Calculated band gaps for crystals that contain oxygen

The table below covers 11 crystals that contain oxygen. Its columns give the band gaps. None of these values was measured. They come from LAK calculations in VASP. The crystal structures were relaxed beforehand with a different method, r2SCAN. The mean atomic mass is not a calculated result. It follows from the formula.

| crystal | structure | band gap (eV) | mean atomic mass (u) |
|---|---|---|---|
| BaYFe2O5 | P4/mmm | 0.00 | 46.44 |
| TiTaNb2O8 | Pmmm | 0.00 | 45.22 |
| NaCNO | R3m | 4.69 | 16.25 |
| HfSnO4 | I4_1/a | 4.12 | 60.20 |
| HfTiW2O8 | Pmmm | 0.00 | 60.17 |
| GeO2 | P6_222 | 4.07 | 34.88 |
| TaRuO4 | Pmmm | 0.00 | 57.67 |
| KLiNb2O6 | R3m | 2.33 | 32.78 |
| LuScTa2O8 | P2 | 4.83 | 59.15 |
| Zr4HfO10 | Immm | 4.04 | 46.89 |
| La6TiVO12 | P-62m | 0.00 | 56.21 |

A similar mean atomic mass does not mean a similar band gap. BaYFe2O5 and Zr4HfO10 show this: 46.44 u and 46.89 u for the mean atomic mass, but 0.00 eV and 4.04 eV for the band gap. In this table, the mean atomic mass and the band gap show no clear relation.